Data set of films that contain tin: minimum direct gap, mean nearest-neighbour distance, ionisation energy and surface energy

For 14 films that contain tin we calculated the minimum direct gap, mean nearest-neighbour distance, ionisation energy and surface energy with r2SCAN, using VASP 6.6.1, and collected the results in the table below.

| crystal | crystal structure | film | minimum direct gap (eV) | mean nearest-neighbour distance (Å) | ionisation energy (eV) | surface energy (J/m²) |
|---|---|---|---|---|---|---|
| SnPbTe2(110) | P4/mmm | 6.4 Å | 1.028 | 2.9457 | 4.30 | 0.144 |
| Sn4PbTe4Se(100) | I4/mmm | 4.4 Å | 1.303 | 2.9311 | 4.84 | 0.177 |
| Mg3SnPb2Se6(010) | C2/m | 18.5 Å | 0.691 | 2.7435 | 4.10 | 0.470 |
| SnPb4Se3S2(11-20) | R-3m | 6.4 Å | 0.312 | 2.7417 | 4.14 | 0.525 |
| SnPbTeS(100) | Pmmn | 4.4 Å | 1.348 | 2.7247 | 4.48 | 0.166 |
| Ge3Sn2Te4Se(11-20) | R3m | 6.4 Å | 0.871 | 2.6877 | 4.96 | 0.348 |
| GeSnSe2(110) | Cmc2_1 | 8.3 Å | 1.023 | 2.6044 | 4.78 | 0.134 |
| MgSnAs2(110) | I-42d | 4.3 Å | 1.582 | 2.5267 | 5.68 | 0.567 |
| BaAg2SnS4(010) | I222 | 10.7 Å | 1.607 | 2.5156 | 5.60 | 0.289 |
| ZnSnAs2(110) | I-42d | 4.1 Å | 1.471 | 2.4665 | 5.34 | 0.556 |
| HfSnS4(110) | Imma | 10.3 Å | 1.437 | 2.4471 | 6.46 | 0.433 |
| Cd2Sn3O8(110) | C2/m | 10.9 Å | 1.526 | 2.0582 | 6.96 | 1.169 |
| HfSnO4(100) | Cmmm | 10.2 Å | 1.780 | 2.0158 | 7.53 | 1.279 |
| Si2SnN4(010) | P2_1/m | 6.1 Å | 0.974 | 1.7164 | 6.06 | 2.110 |

The mean nearest-neighbour distance and the ionisation energy mostly move in opposite directions: a larger mean nearest-neighbour distance usually comes with a lower ionisation energy. SnPbTe2(110) and Mg3SnPb2Se6(010) go against this tendency. SnPbTe2(110) has the larger mean nearest-neighbour distance of the two (2.9457 Å against 2.7435 Å), yet its ionisation energy (4.30 eV) is higher than that of Mg3SnPb2Se6(010) (4.10 eV). The largest mean nearest-neighbour distance here is that of SnPbTe2(110), 2.9457 Å, and the smallest is that of Si2SnN4(010), 1.7164 Å.